This table presents the lattice parameter c, shear modulus and bulk modulus of 7 crystals of space group P2/m that contain antimony. The values were computed with PET-OMat-S+D3(BJ) using UPET 0.3.1.

\begin{tabular}{lrrr}
\hline
crystal & c (Å) & shear modulus (GPa) & bulk modulus (GPa) \\
\hline
NaLaMg4Sb4 & 8.073 & 24.6 & 41.92 \\
BiSbSe2S & 9.671 & 18.7 & 36.46 \\
BiSbTeSe2 & 9.835 & 18.2 & 36.37 \\
Sb4Se3S3 & 9.570 & 17.6 & 35.84 \\
Bi2Sb2Te5Se & 10.232 & 17.2 & 39.25 \\
BiSbTe3 & 10.383 & 16.4 & 36.04 \\
Sb4Te5Se & 10.218 & 15.4 & 28.38 \\
\hline
\end{tabular}

At the upper end of the range of lattice parameters c stands BiSbTe3 with 10.383 Å, and at the lower end NaLaMg4Sb4 with 8.073 Å. As a rule, those crystals whose lattice parameter c is larger have a shear modulus that is lower. Not every pair follows the trend. BiSbSe2S, whose lattice parameter c is larger than that of Sb4Se3S3 (9.671 Å versus 9.570 Å), has a shear modulus of 18.7 GPa, which is higher than the 17.6 GPa found for Sb4Se3S3.